## Calculated maximum zone-centre phonon frequency without LO shift, longitudinal speed of sound and transverse speed of sound of crystals that contain tantalum

Below are maximum zone-centre phonon frequency without LO shift, longitudinal speed of sound and transverse speed of sound for 10 crystals that contain tantalum. These are calculated values, obtained with PET-OMAD-S in UPET.

| crystal | max. phonon at Γ, no LO shift (cm⁻¹) | longitudinal speed of sound (km/s) | transverse speed of sound (km/s) |
|---|---|---|---|
| Ta5Nb (P2/m) | 166 | 3.636 | 1.300 |
| Ta2Mo (Fmmm) | 194 | 4.131 | 1.719 |
| TaNbAs2 (Pm) | 289 | 4.820 | 2.167 |
| Ti2TaPd3Ge3 (Amm2) | 267 | 5.063 | 2.522 |
| HfTaSi4 (F222) | 392 | 5.910 | 3.569 |
| ZrTiTa2Si4 (Pm) | 442 | 6.008 | 3.478 |
| TiTaSi2Ge2 (F222) | 371 | 6.035 | 3.664 |
| TaVSi2As2 (P4mm) | 449 | 6.071 | 3.631 |
| Ta2VMoC4 (R-3m) | 704 | 6.797 | 3.784 |
| TiTaCN (P4/mmm) | 638 | 6.987 | 3.958 |

A higher longitudinal speed of sound tends to go with a higher maximum zone-centre phonon frequency without LO shift. This is a tendency, not a strict rule. Ti2TaPd3Ge3 and TaNbAs2 go against this tendency. Ti2TaPd3Ge3 has the higher longitudinal speed of sound of the two (5.063 km/s against 4.820 km/s). Yet its maximum zone-centre phonon frequency without LO shift is lower: 267 cm⁻¹ against 289 cm⁻¹. Ta2VMoC4 and Ta5Nb mark the two ends of the maximum zone-centre phonon frequency without LO shift range. The value is 704 cm⁻¹ for Ta2VMoC4 and 166 cm⁻¹ for Ta5Nb. Some of these crystals exist only on paper. Calculations like these cannot show whether all of them can be made.